Calculated volume per atom, density and density of states at the Fermi level of crystals that contain titanium

Here you find 8 crystals that contain titanium with their volume per atom, density and density of states at the Fermi level, each calculated with RPBE in VASP 6.6.1.

| crystal | volume per atom (Å³) | density (g/cm³) | DOS at the Fermi level (states/eV per atom) |
|---|---|---|---|
| TiAlW (P-6m2) | 16.31 | 8.8 | 0.47 |
| TiSi2 (Immm) | 14.42 | 4.0 | 0.47 |
| TiAl2 (I4/mmm) | 16.62 | 3.4 | 0.52 |
| TiGe2 (Immm) | 16.80 | 6.4 | 0.61 |
| TiVSi2 (Cmmm) | 14.08 | 4.6 | 0.67 |
| Hf3Ti3Al2Au (Amm2) | 19.46 | 8.8 | 0.90 |
| Hf3Ti3Al2Pt (Amm2) | 19.19 | 8.9 | 0.96 |
| Hf3Ti3Al2Ni (Amm2) | 18.50 | 7.9 | 1.12 |

As the density of states at the Fermi level rises, the volume per atom tends to rise too. Compare TiVSi2 and TiAlW: the density of states at the Fermi level is 0.67 states/eV per atom for TiVSi2 and 0.47 states/eV per atom for TiAlW, while the volume per atom is 14.08 Å³ and 16.31 Å³. So TiVSi2 has the higher density of states at the Fermi level but a smaller volume per atom. Split the table into the 3 crystals that contain hafnium and the rest. The mean density of states at the Fermi level is 0.99 states/eV per atom in the first group and 0.55 states/eV per atom in the second. The results do not show whether all of these crystals can be made. Some are known only from calculations.